Crystals with the rutile structure that contain oxygen: lattice parameter a and Poisson's ratio

The table lists the lattice parameter a and Poisson's ratio of 11 crystals with the rutile structure that contain oxygen, all calculated with PBEsol in VASP.

```
crystal  a (Å)  Poisson's ratio
BiO2      5.11           0.3398
WO2       4.97           0.2913
NbO2      4.92           0.3301
ZrO2      4.85           0.3044
HfO2      4.81           0.2985
SnO2      4.77           0.3005
VO2       4.54           0.2966
IrO2      4.48           0.3463
RuO2      4.47           0.3471
RhO2      4.46           0.3334
SiO2      4.19           0.2100
```

The largest lattice parameter a belongs to BiO2, at 5.11 Å, and the smallest lattice parameter a to SiO2, at 4.19 Å. Knowing the Poisson's ratio here tells you little about the lattice parameter a.